Screening results: mean nearest-neighbour distance and density for crystals of space group Pm that contain tin

Using VASP 6.6.1 with PBEsol, we computed the mean nearest-neighbour distance and density for a set of 8 crystals of space group Pm that contain tin, listed in the table that follows. Mean atomic masses are included for reference. They come from the formulas, not from the calculations.

| crystal | mean nearest-neighbour distance (Å) | mean atomic mass (u) | density (g/cm³) |
|---|---|---|---|
| Si2GeSnPbC3 | 2.030 | 61 | 6.432 |
| SiGe2Sn | 2.456 | 73 | 4.938 |
| SiGe5Sn2 | 2.488 | 79 | 5.193 |
| SiGeSn2 | 2.536 | 85 | 5.050 |
| Sn4Te2Se3S3 | 2.673 | 89 | 5.602 |
| Sn2TeS | 2.770 | 99 | 5.654 |
| Ni3Au3Sn2 | 2.607 | 126 | 13.533 |
| Ag5Au3Sn8 | 2.798 | 130 | 9.611 |

At the top of the range, the mean nearest-neighbour distance of Ag5Au3Sn8 is largest, at 2.798 Å. At the bottom sits Si2GeSnPbC3, with 2.030 Å. As a rule, though not without exceptions, a crystal with a larger mean nearest-neighbour distance in this table also has a higher mean atomic mass. Not every crystal fits, though. Sn4Te2Se3S3 has a mean nearest-neighbour distance of 2.673 Å against 2.607 Å for Ni3Au3Sn2, but its mean atomic mass, at 89 u, is lower than the 126 u of Ni3Au3Sn2. Take Sn2TeS and Ag5Au3Sn8. Their mean nearest-neighbour distance is almost the same, 2.770 Å and 2.798 Å, but the mean atomic mass comes out clearly different, 99 u and 130 u.